Using the unnamed code with r2SCAN+D3(BJ)-ATM, the minimum direct gap, volume per atom and density were calculated for each of 11 crystals of two elements, and the table records the results.

| crystal | minimum direct gap (eV) | volume per atom (Å³) | density (g/cm³) |
|---|---|---|---|
| Cu2O (Pn-3m) | 0.8 | 12.6 | 6.3 |
| InP (wurtzite) | 1.2 | 25.5 | 4.8 |
| HgSe (P3_221) | 1.2 | 26.8 | 8.7 |
| TiO2 (Fd-3m) | 3.8 | 24.1 | 1.8 |
| ZrS3 (P2_1/m) | 1.5 | 21.0 | 3.7 |
| NaI (rock salt) | 4.5 | 32.8 | 3.8 |
| AlN (wurtzite) | 4.9 | 10.3 | 3.3 |
| InAs (wurtzite) | 0.2 | 28.2 | 5.6 |
| ZnS (P6_3mc) | 2.8 | 19.4 | 4.2 |
| InS (P6_3mc) | 1.3 | 26.6 | 4.6 |
| Si3N4 (P31c) | 5.4 | 10.4 | 3.2 |

Crystals with a higher density mostly had a smaller minimum direct gap, though the tendency was not strict. This did not hold for HgSe and InAs. Although the density was higher for HgSe (8.7 g/cm³) than for InAs (5.6 g/cm³), the minimum direct gap of HgSe (1.2 eV) was larger than that of InAs (0.2 eV). Taking only the 3 crystals that contain indium, we obtained a mean minimum direct gap of 0.9 eV, compared with 3.1 eV for all others. Of all entries, Si3N4 had the largest minimum direct gap (5.4 eV) and InAs the smallest minimum direct gap (0.2 eV).